**Computed estimated Vickers hardness, volume per atom and elastic constant C33 for crystals with the wurtzite structure**

The estimated Vickers hardness, volume per atom and elastic constant C33 shown here for 8 crystals with the wurtzite structure were not measured but calculated, with r2SCAN as implemented in GPAW 26.7.0.

\begin{tabular}{lrrr}
\hline
crystal & estimated Vickers hardness (GPa) & volume per atom (Å³) & C33 (GPa) \\
\hline
BP & 26.27 & 11.68 & 478 \\
GeC & 24.77 & 11.95 & 493 \\
GaAs & 7.02 & 22.89 & 165 \\
InP & 5.16 & 25.66 & 137 \\
InAs & 4.33 & 28.42 & 117 \\
GeSn & 5.34 & 28.68 & 124 \\
AlSb & 4.84 & 29.37 & 120 \\
InSb & 3.36 & 34.88 & 87 \\
\hline
\end{tabular}

Among these crystals, BP had the smallest volume per atom (11.68 Å³) and InSb the largest (34.88 Å³). Crystals with a larger volume per atom generally had a lower elastic constant C33.

An exception to this tendency was GeC: its volume per atom was larger than that of BP (11.95 Å³ against 11.68 Å³), yet its elastic constant C33 was higher (493 GPa against 478 GPa). For the rest of the table the mean volume per atom was 20.91 Å³, whereas for the 3 crystals that contain indium it was 29.65 Å³.